Point defects in crystals that contain molybdenum: defect formation energy and gap between filled and empty levels

Each row of the table is one of 8 point defects in crystals that contain molybdenum. The columns hold defect formation energy and gap between filled and empty levels. These were obtained from calculations with PBE+D3(BJ) in VASP.

```
crystal,crystal structure,defect,defect formation energy (eV),gap between filled and empty levels (eV)
MoSeS,P-6m2,"S-on-Se antisite, cell of 24 atoms",-0.5,0.68
Mo2SeS3,Pmn2_1,"S-on-Se antisite, cell of 24 atoms",-0.5,0.79
W3MoSe4S4,Pm,"Se vacancy (site 1 of 4), cell of 23 atoms",2.9,0.10
WMoTe2Se2,P3m1,"W vacancy, cell of 23 atoms",3.2,0.00
W2Mo2Se7S,P3m1,"S-on-W antisite (site 2 of 2), cell of 36 atoms",4.4,0.00
W3MoS8,Imm2,"S-on-W antisite (site 2 of 2), cell of 24 atoms",5.7,0.00
WMoSeS3,P3m1,"W vacancy (site 1 of 2), cell of 35 atoms",6.4,0.00
WMoSe2S2,P-6m2,"Mo vacancy, cell of 23 atoms",6.8,0.00
```

The gap between filled and empty levels and the defect formation energy mostly move in opposite directions. Where the gap between filled and empty levels is larger, the defect formation energy is usually lower.

All defects are treated as neutral. The defect energies assume that atoms are exchanged with the pure elements.